Results for crystals of space group P3m1: formation energy, volume per atom and density

Below are 12 crystals of space group P3m1 with their formation energy, volume per atom and density. All values come from PBEsol calculations run in the unnamed code.

```
crystal	formation energy (eV/atom)	volume per atom (Å³)	density (g/cm³)
Si2SnSe8C	0.393	48.699	2.326
Mg6TeSeS4	-1.258	24.715	2.691
Mg6Se5S	-1.250	25.524	3.105
AlB2N3	-1.030	7.380	3.398
B3SbAsP	0.072	14.258	5.048
GaIn5SbAs5	-0.152	28.300	5.575
AlIn4BN6	-0.097	13.056	6.159
ZnCd2HgO4	-0.883	15.226	7.563
MgHfN2	-1.435	12.324	7.775
MnFeCo	0.030	10.052	9.345
HfAl2W3C2	-0.232	13.723	12.222
HfTa3Nb2N6	-1.228	10.631	12.901
```

No clear trend connects the formation energy with the volume per atom here. Of all entries, Si2SnSe8C reaches the highest formation energy with 0.393 eV/atom, while MgHfN2 stays at -1.435 eV/atom, the lowest value listed.